## Table of maximum gap near the Fermi level and maximum atomic spin moment for point defects in crystals that contain silicon

For 10 point defects in crystals that contain silicon, I calculated the maximum gap near the Fermi level and maximum atomic spin moment with WC in SIESTA 5.4.2. The results are in the table below. All structures had first been relaxed with PBE, and the calculations were made on those.

\begin{tabular}{lrrrr}
\hline
crystal & crystal structure & defect & max. gap near the Fermi level (eV) & max. spin moment of an atom (μB) \\
\hline
Si3Ge3N8 & C2 & Al-doped, cell of 28 atoms & 2.400 & 0.093 \\
Si3N4 & P31c & S-doped, cell of 28 atoms & 2.313 & 0.375 \\
YTaSi2O8 & I-4m2 & H interstitial, cell of 37 atoms & 3.310 & 0.311 \\
Na2MgSiO4 & Pc & Na vacancy (site 2 of 2), cell of 31 atoms & 3.743 & 0.144 \\
SiGeO4 & C222\_1 & P-doped, cell of 24 atoms & 1.641 & 0.775 \\
SiO2 & P4\_12\_12 & Si vacancy, cell of 23 atoms & 4.218 & 0.913 \\
Si2GeN4 & Pm & Ge vacancy (site 2 of 2), cell of 27 atoms & 2.809 & 0.885 \\
Si3GeSn4O16 & Imm2 & Sn vacancy (site 3 of 4), cell of 23 atoms & 1.313 & 0.547 \\
Si5GeN8 & I-4 & N vacancy (next to 1 Ge and 2 Si), cell of 27 atoms & 1.183 & 0.329 \\
SiGeN2O & Cm & Ga-doped, cell of 30 atoms & 3.071 & 0.236 \\
\hline
\end{tabular}

Across these crystals, the maximum gap near the Fermi level and the maximum atomic spin moment vary without any clear relation to each other. Of the crystals in the table, the Si vacancy in SiO2 has the largest maximum gap near the Fermi level, at 4.218 eV, and the N vacancy in Si5GeN8 has the smallest maximum gap near the Fermi level, at 1.183 eV. Taking separately the 6 crystals that contain germanium, I find a mean maximum gap near the Fermi level of 2.070 eV, compared with 3.396 eV for the other crystals.